Results for crystals that contain iron: density and volume per atom

Calculations with MEAM in LAMMPS gave the density and volume per atom of 11 crystals that contain iron. These values are collected in the table. Mean atomic mass depends only on the formula. It is not a result of the calculations.

| crystal | mean atomic mass (u) | density (g/cm³) | volume per atom (Å³) |
|---|---|---|---|
| MnFe3CoNi3 (P-4m2) | 57.2 | 8.22 | 11.6 |
| FeCo3 (P-6m2) | 58.2 | 8.60 | 11.2 |
| Mn2FeNi9 (P4/mmm) | 57.8 | 8.52 | 11.3 |
| Fe13Ni3 (P4/mmm) | 56.4 | 8.01 | 11.7 |
| FeCoNi6 (Pmm2) | 58.4 | 8.70 | 11.1 |
| FeNi (Pmmn) | 57.3 | 8.27 | 11.5 |
| NbFe (CsCl type) | 74.4 | 8.45 | 14.6 |
| MnFeNi2 (Pmmm) | 57.0 | 8.17 | 11.6 |
| MnFeCo2Ni4 (Pmm2) | 57.9 | 8.55 | 11.3 |
| MnFe6Co (I4/mmm) | 56.1 | 7.95 | 11.7 |
| Fe4Co (I4/mmm) | 56.5 | 8.03 | 11.7 |

In density, FeCoNi6 leads the table with 8.70 g/cm³. MnFe6Co comes last with 7.95 g/cm³. Where the density is higher, the mean atomic mass is mostly higher too.

FeCo3 is an exception. Its density is higher than that of NbFe, 8.60 g/cm³ against 8.45 g/cm³. Yet its mean atomic mass is lower, 58.2 u against 74.4 u. Mean atomic mass over volume per atom gives the density. The units are u and Å³. A factor of 1.6605 converts the result to g/cm³.